## Calculated volume per atom and density for crystals that contain sulfur

This table holds volume per atom and density for 14 crystals that contain sulfur. The values come from SevenNet-l3i5 calculations in SevenNet. Unlike the other columns, the mean atomic mass follows directly from the formula.

| crystal | mean atomic mass (u) | volume per atom (Å³) | density (g/cm³) |
|---|---|---|---|
| LiNbSO (Imm2) | 37 | 16.1 | 3.815 |
| MnCrS2 (P4/mmm) | 43 | 16.2 | 4.396 |
| ZrS (NiAs type) | 62 | 17.9 | 5.723 |
| Na2Mg2CS (P4mm) | 23 | 18.1 | 2.125 |
| CaCuS2 (P4/mmm) | 42 | 20.1 | 3.472 |
| Li2NbSbS6 (R3) | 42 | 20.1 | 3.469 |
| ZnCuSeS (P3m1) | 60 | 20.4 | 4.886 |
| YCuSO (P-6m2) | 50 | 21.3 | 3.914 |
| Cd5SeS4 (C2/m) | 77 | 21.5 | 5.949 |
| BaZrS2 (R-3m) | 73 | 23.6 | 5.146 |
| ZnInPS (R3m) | 61 | 23.9 | 4.224 |
| Cd4SeS3 (P3m1) | 78 | 27.1 | 4.779 |
| Cd5Te2SeS2 (R3m) | 96 | 30.7 | 5.187 |
| Tl3AsSe2S (Cm) | 125 | 31.2 | 6.667 |

- Crystals with a higher mean atomic mass mostly have a larger volume per atom.
- ZrS runs against this: its mean atomic mass is higher than that of YCuSO (62 u against 50 u), but its volume per atom is smaller (17.9 Å³ against 21.3 Å³).
- Another pair runs against the tendency: MnCrS2 has the higher mean atomic mass (43 u, against 23 u for Na2Mg2CS) but the smaller volume per atom (16.2 Å³, against 18.1 Å³).
- Mean volume per atom: 26.2 Å³ for the 5 crystals that contain selenium, 19.7 Å³ for the rest.